VASP calculations at the PBEsol level supplied the Fermi velocity and mean nearest-neighbour distance of the 12 crystals that contain nickel collected here.

```
crystal     structure  mean Fermi velocity (×10⁵ m/s)  mean nearest-neighbour distance (Å)
NiSiN2           P3m1                            2.55                               1.7782
CrNiP2          P-3m1                            2.81                               2.2779
AlNiCu   half-Heusler                            7.20                               2.3800
Ni2PI            R-3m                            3.90                               2.3977
MnAl2Ni        P4/mmm                            3.48                               2.4885
NbNiSi2         I-4m2                            4.23                               2.4978
AlNi2Ag       Heusler                            5.23                               2.5406
Co2NiSn        P4/mmm                            1.52                               2.5894
Ni2PtSn       Heusler                            5.75                               2.6109
ZrNi3      Cu3Au type                            1.16                               2.6143
Ni2AuSn       Heusler                            6.74                               2.6434
NiSn        CsCl type                            6.08                               2.7329
```

NiSiN2 has the smallest mean nearest-neighbour distance in the set, 1.7782 Å, while that of NiSn is the largest, at 2.7329 Å. In this table, mean nearest-neighbour distance and Fermi velocity show no clear relation.